We calculated density, mean nearest-neighbour distance and net spin moment per atom for 8 crystals that contain chromium. The method was r2SCAN and the program was GPAW. The results are collected in the table below. The mean atomic mass is not a calculated result. It follows directly from the formula of each crystal.

| crystal | density (g/cm³) | mean nearest-neighbour distance (Å) | mean atomic mass (u) | net moment per atom (μB) |
|---|---|---|---|---|
| CrTe (NiAs type) | 6.292 | 2.874 | 90 | 2.0 |
| Cr2SbTe (P-6m2) | 6.603 | 2.800 | 88 | 1.8 |
| Li2CrSe2 (P-4m2) | 3.489 | 2.557 | 45 | 0.8 |
| CrRu2Si (Heusler) | 9.160 | 2.552 | 71 | 0.5 |
| CrBr2 (rutile) | 4.161 | 2.539 | 71 | 1.3 |
| TaCrWN3 (P3m1) | 12.587 | 2.116 | 76 | 0.3 |
| VCrO3 (R3c) | 5.009 | 1.972 | 30 | 1.0 |
| TaCrN2 (P3m1) | 9.175 | 1.930 | 65 | 0.4 |

CrTe has the largest net spin moment per atom in the table, 2.0 μB. At the other end, TaCrWN3 has the smallest net spin moment per atom, 0.3 μB. The net spin moment per atom and the mean nearest-neighbour distance tend to move together. A crystal with a larger net spin moment per atom usually has a larger mean nearest-neighbour distance as well. The tendency does not hold everywhere. Take CrBr2 and Li2CrSe2. The net spin moment per atom of CrBr2 is 1.3 μB and that of Li2CrSe2 is 0.8 μB, so CrBr2 has the larger net spin moment per atom. Even so, the mean nearest-neighbour distance of CrBr2 is smaller than that of Li2CrSe2, 2.539 Å compared with 2.557 Å.